Crystals of space group Pmmm: minimum direct gaps

For 7 crystals of space group Pmmm I calculated the minimum direct gaps with PBEsol, using VASP 6.6.1, and collected the results in the table below. The crystal structures were relaxed beforehand with PBE, not with the method used for these values. The mean atomic mass is listed for reference. It is fixed by the composition, not computed.

| crystal | mean atomic mass (u) | minimum direct gap (eV) |
|---|---|---|
| Sr3HfF10 | 45.10 | 5.05 |
| SrHfSnPbO6 | 68.80 | 3.24 |
| HfGe3F10 | 41.88 | 3.00 |
| BaSrHfTiO6 | 54.73 | 2.36 |
| HfSn3F10 | 51.76 | 2.34 |
| ZrHfTi2O8 | 41.12 | 1.85 |
| ZrHfSn2O8 | 52.93 | 1.68 |

In this set, Sr3HfF10 has the largest minimum direct gap, 5.05 eV, and ZrHfSn2O8 the smallest, 1.68 eV. In this table I can't see any clear relation between mean atomic mass and minimum direct gap. The mean minimum direct gap is 3.55 eV for the 3 crystals that contain strontium and 2.22 eV for all the others.